For 18 crystals of space group R3m that contain selenium, we calculated the Poisson's ratio, mean nearest-neighbour distance and elastic constant C44 with PET-OMat-S in UPET, and the results are listed in the table.

| crystal | Poisson's ratio | mean nearest-neighbour distance (Å) | C44 (GPa) |
|---|---|---|---|
| MgSnTeSe | 0.286 | 2.9231 | 19.8 |
| Mg4SnTeSe4 | 0.244 | 2.8089 | 35.2 |
| MnCd4Te4Se | 0.338 | 2.7738 | 11.7 |
| ZnCd3Te3Se | 0.326 | 2.7310 | 13.2 |
| Cd5Se4S | 0.347 | 2.6503 | 13.4 |
| Sn4Se3S5 | 0.226 | 2.6389 | 22.7 |
| Cd5Hg3Se4S4 | 0.347 | 2.6205 | 13.8 |
| Zn5Te4Se | 0.298 | 2.6172 | 18.2 |
| MnZnSeS | 0.345 | 2.6117 | 21.5 |
| AlCdSbSe | 0.301 | 2.5786 | 18.4 |
| CrCdSe2 | 0.431 | 2.5587 | 5.6 |
| MgZn3Cd3Se7 | 0.323 | 2.5458 | 16.5 |
| ZnCdSe2 | 0.316 | 2.5368 | 17.8 |
| Zn2Cd3SeS4 | 0.330 | 2.4816 | 18.4 |
| Al4HgAs4Se | 0.267 | 2.4815 | 29.9 |
| MgCuSe2 | 0.409 | 2.4592 | 5.8 |
| V4SeS7 | 0.271 | 2.3248 | 30.1 |
| CuPtSeO | 0.359 | 2.0927 | 54.2 |

Sorting the table by Poisson's ratio does not put the mean nearest-neighbour distance in any recognisable order. The largest mean nearest-neighbour distance in the table belongs to MgSnTeSe, at 2.9231 Å, and the smallest to CuPtSeO, at 2.0927 Å.